## Formation energy and lattice parameter c for a set of crystals of space group P6_3/mmc that contain platinum

Here are calculated values for 7 crystals of space group P6_3/mmc that contain platinum, covering formation energy and lattice parameter c, obtained with PBE using the unnamed plane-wave code. The mean atomic mass column comes straight from the chemical formula rather than from the calculations.

| crystal | formation energy (eV/atom) | c (Å) | mean atomic mass (u) |
|---|---|---|---|
| Cu3Pt2 | 0.304 | 12.7032 | 116.2 |
| Pt2Sn3 | -0.498 | 13.2025 | 149.3 |
| Pt2Si3 | -0.515 | 12.1006 | 94.9 |
| Al3Pt2 | -0.842 | 12.7879 | 94.2 |
| Sr4Au3PtAs4 | -0.965 | 8.7999 | 119.7 |
| Sr4AuPt3As4 | -0.993 | 9.0283 | 119.4 |
| SrPtAs | -1.012 | 9.0988 | 119.2 |

On the whole, a larger lattice parameter c goes along with a higher formation energy in this set. This does not hold for SrPtAs and Sr4Au3PtAs4: the lattice parameter c of SrPtAs is larger (9.0988 Å compared with 8.7999 Å), but its formation energy is lower, -1.012 eV/atom against -0.965 eV/atom. Cu3Pt2 and Al3Pt2 have nearly the same lattice parameter c (12.7032 Å and 12.7879 Å), yet their formation energy differs clearly, at 0.304 eV/atom and -0.842 eV/atom. The lattice parameter c spans from 8.7999 Å for Sr4Au3PtAs4 up to 13.2025 Å for Pt2Sn3. The mean lattice parameter c is 8.9757 Å over the 3 crystals that contain strontium and 12.6986 Å over the others.